## Surface energy, density of states near the Fermi level, maximum atomic spin moment and work function across films that contain manganese

The surface energy, density of states near the Fermi level, maximum atomic spin moment and work function in this table come from PBEsol calculations in VASP and cover 12 films that contain manganese.

```
crystal,crystal structure,film,surface energy (J/m²),DOS within 0.2 eV of the Fermi level (states/eV per atom),max. spin moment of an atom (μB),work function (eV)
MnNiSb(110),half-Heusler,8.2 Å,1.44,0.37,3.78,4.424
CsMn2P2(101),I4/mmm,7.3 Å,0.96,0.44,2.94,3.798
LaMnSi2(001),Cmcm,8.0 Å,1.57,0.64,2.80,3.678
CsMnP(100),P4/nmm,9.5 Å,0.57,0.66,2.61,2.188
MnAl(101),P4/mmm,12.8 Å,2.01,0.69,2.72,4.688
MnCoP(010),Pnma,3.4 Å,2.47,0.85,2.97,4.611
TaMn2Al(110),Heusler,6.3 Å,2.72,0.96,2.28,4.801
Mn2CoPd(110),P4/mmm,8.3 Å,2.17,0.97,3.68,4.646
MnFeNiPt(11-20),R3m,8.0 Å,2.25,1.11,3.91,4.495
NbMn(010),Cmmm,13.4 Å,2.21,1.13,1.69,4.482
MnAlFe2(110),Heusler,4.0 Å,2.65,1.38,1.58,4.728
Mn2Fe3(001),Fmmm,9.9 Å,2.95,1.44,2.22,5.015
```

As a rule, the higher the density of states near the Fermi level, the higher the surface energy, although the trend is not strict. One exception is NbMn(010): its density of states near the Fermi level is higher than that of TaMn2Al(110) (1.13 states/eV per atom against 0.96 states/eV per atom), yet its surface energy is lower (2.21 J/m² against 2.72 J/m²). The highest density of states near the Fermi level in the table belongs to Mn2Fe3(001) (1.44 states/eV per atom), the lowest to MnNiSb(110) (0.37 states/eV per atom). Averaged over the 3 crystals that contain iron, the density of states near the Fermi level is 1.31 states/eV per atom, against 0.75 states/eV per atom for the rest.